Computed maximum zone-centre phonon frequency without LO shift and bulk modulus of crystals of space group P4/mmm

Below are the maximum zone-centre phonon frequency without LO shift and bulk modulus of 16 crystals of space group P4/mmm. All values were calculated at the EAM level with LAMMPS.

| crystal | max. phonon at Γ, no LO shift (cm⁻¹) | bulk modulus (GPa) |
|---|---|---|
| AlNi6Pt | 333.79 | 160 |
| Fe6CoPt | 324.52 | 210 |
| TaAl6Cu | 294.08 | 87 |
| CoCu9Pt2 | 285.19 | 152 |
| Fe3Co2Ni | 282.27 | 166 |
| FeCu3 | 276.75 | 133 |
| FeCo2Pt | 274.09 | 182 |
| TiTaW2 | 273.14 | 219 |
| ZrCu2Pd | 261.68 | 141 |
| Fe2NiPd | 256.90 | 147 |
| TiFePd6 | 254.96 | 167 |
| FePd | 242.96 | 175 |
| Fe4CoPt5 | 238.51 | 217 |
| Ta4WMo5 | 227.55 | 233 |
| Ta5CoMo4 | 213.32 | 205 |
| NiAg3 | 206.68 | 111 |

Within this table, knowing the bulk modulus of a crystal tells one little about its maximum zone-centre phonon frequency without LO shift. For the 5 crystals that contain platinum, the maximum zone-centre phonon frequency without LO shift averages 291.22 cm⁻¹. The remaining crystals average 253.66 cm⁻¹.